## Computed band gap and effective hole mass of crystals of three elements

This table collects calculated values of band gap and effective hole mass for 6 crystals of three elements. The calculations used vdW-DF2 as implemented in SIESTA 5.4.2. A separate relaxation with PBEsol supplied the crystal structures. The mean atomic mass is not a result of the calculations. It follows directly from the formula.

\begin{tabular}{lrrr}
\hline
crystal & band gap (eV) & hole mass (mₑ) & mean atomic mass (u) \\
\hline
ZnCr2O4 (spinel) & 1.122 & 2.7 & 33.34 \\
TaInO4 (P2/c) & 3.590 & 2.0 & 59.96 \\
TiSiO4 (I4\_1md) & 1.556 & 1.6 & 23.32 \\
AlBiO3 (R3c) & 3.008 & 1.5 & 56.79 \\
LuScO3 (R-3c) & 3.141 & 0.8 & 53.58 \\
TiSi3C4 (P3m1) & 1.153 & 0.8 & 22.52 \\
\hline
\end{tabular}

Among these crystals, TaInO4 reaches the largest band gap. The crystal with the smallest band gap is ZnCr2O4. The mean atomic mass and the band gap mostly rise together in this table. One exception is ZnCr2O4. Its mean atomic mass of 33.34 u exceeds the 23.32 u of TiSiO4, but its band gap (1.122 eV) is smaller than that of TiSiO4 (1.556 eV).